Work function and density of states near the Fermi level of films with (100) faces

All values in the table are calculated results: the work function and density of states near the Fermi level of 8 films with (100) faces, obtained with PBE in SIESTA. The geometries were relaxed first, using PBEsol, and then kept fixed for these calculations.

| crystal | crystal structure | film | work function (eV) | DOS within 0.2 eV of the Fermi level (states/eV per atom) |
|---|---|---|---|---|
| FeNi2Pd2Pt(100) | C2 | 4.3 Å | 5.02 | 1.1 |
| AgPd3(100) | I4/mmm | 5.8 Å | 4.79 | 1.2 |
| TiPtSi2(100) | Pmn2_1 | 7.1 Å | 4.20 | 0.7 |
| NbGa3(100) | I4/mmm | 7.5 Å | 4.20 | 0.5 |
| NbVN2(100) | Imm2 | 8.5 Å | 3.69 | 0.6 |
| WMo3N2(100) | Imm2 | 6.3 Å | 3.63 | 0.7 |
| Ti5NbN6(100) | C2/m | 9.0 Å | 2.91 | 0.4 |
| SrSnP(100) | – | 9 Å, Sn at the surface | 2.89 | 0.3 |

Most of the time, the crystals whose work function is larger are also the ones whose density of states near the Fermi level is higher. One case that goes against this is NbGa3(100) compared with WMo3N2(100). With a work function of 4.20 eV against 3.63 eV, NbGa3(100) has the larger work function, but its density of states near the Fermi level of 0.5 states/eV per atom is lower than the 0.7 states/eV per atom of WMo3N2(100). For the 3 crystals in the table that contain niobium, the mean density of states near the Fermi level comes to 0.5 states/eV per atom. For all the others it is 0.8 states/eV per atom. Of all the crystals in the table, AgPd3(100) has the highest density of states near the Fermi level (1.2 states/eV per atom) and SrSnP(100) the lowest (0.3 states/eV per atom).